Calculated maximum zone-centre phonon frequency without LO shift, elastic constant C11 and elastic constant C13 for crystals of space group P3m1

For 14 crystals of space group P3m1, the maximum zone-centre phonon frequency without LO shift, elastic constant C11 and elastic constant C13 were calculated at the PBEsol level using the unnamed plane-wave code. The results are collected in the following table.

```
crystal      max. phonon at Γ, no LO shift (cm⁻¹)  C11 (GPa)  C13 (GPa)
WMoN2                                      738.78      373.7     248.56
TaWCN                                      725.51      687.0     167.83
TaMo2SiC4                                  743.21      321.0     167.23
TaMoCO                                     675.44      442.3     140.44
InAu2PdSb                                  152.33      113.0      96.17
TiAl2Pt                                    338.40      195.7      87.13
InAuPdSb                                   183.33      133.1      84.14
InB2SbP2                                   696.08      135.6      54.43
GaIn2As3                                   246.75      102.3      33.09
Zn2TeSe                                    212.03       91.2      31.98
Cd5HgTe4Se2                                184.22       62.7      30.65
Zn5HgTe5Se                                 217.19       76.5      29.60
Ge7Sn                                      274.72      116.2      28.15
SrCdSnH2                                  1301.33       98.7      20.86
```

- The highest elastic constant C13 in the table belongs to WMoN2, with 248.56 GPa. The lowest belongs to SrCdSnH2, with 20.86 GPa.
- The elastic constant C11 and the elastic constant C13 tend to rise together: where the elastic constant C11 is higher, the elastic constant C13 is usually higher too.
- The trend does not hold for every pair. InB2SbP2 has the higher elastic constant C11 (135.6 GPa against 113.0 GPa), yet its elastic constant C13 is lower than that of InAu2PdSb (54.43 GPa against 96.17 GPa).